Substitution energy and change in volume per atom for a set of point defects in crystals that contain carbon

The values of substitution energy and change in volume per atom in this table are calculated, not measured. They come from r2SCAN runs in the unnamed plane-wave code for 11 point defects in crystals that contain carbon.

```
crystal   crystal structure                                                                 defect  substitution energy (eV)  change in volume (%)
Ta2GaC             P6_3/mmc                                              V-doped, cell of 32 atoms                       0.1                 -0.91
ZrHfC2                 R-3m     Mo-doped, +1% biaxial strain in the (0001) plane, cell of 32 atoms                       2.3                 -0.86
HfSiC2                   Cm  Sc-doped, −1.5% biaxial strain in the (11-20) plane, cell of 32 atoms                       1.2                 -0.16
HfMoCN                 P3m1                                             Zr-doped, cell of 36 atoms                       0.0                  0.20
Al6C3N2                R-3m                                             Ga-doped, cell of 44 atoms                       1.3                  0.24
SiC                     R3m                                             Ge-doped, cell of 70 atoms                       1.4                  0.43
TaSiC2                 P3m1                                             Al-doped, cell of 48 atoms                       0.5                  0.60
Ta2Nb3C5               R-3m                                             Zr-doped, cell of 40 atoms                      -0.8                  0.74
HfC               rock salt                                              S-doped, cell of 54 atoms                      -0.8                  1.41
Ti8C5                  R-3m                                             Si-doped, cell of 26 atoms                       4.0                  3.82
AgBC4N4               P-43m                                             Ga-doped, cell of 40 atoms                       1.1                  5.36
```

The change in volume per atom is largest for Ga-doped AgBC4N4, with 5.36 %. It is smallest for V-doped Ta2GaC, with -0.91 %. Knowing the change in volume per atom of a crystal in this table says little about its substitution energy.

Defect energies refer to neutral defects. The reference for added or removed atoms is the pure elements.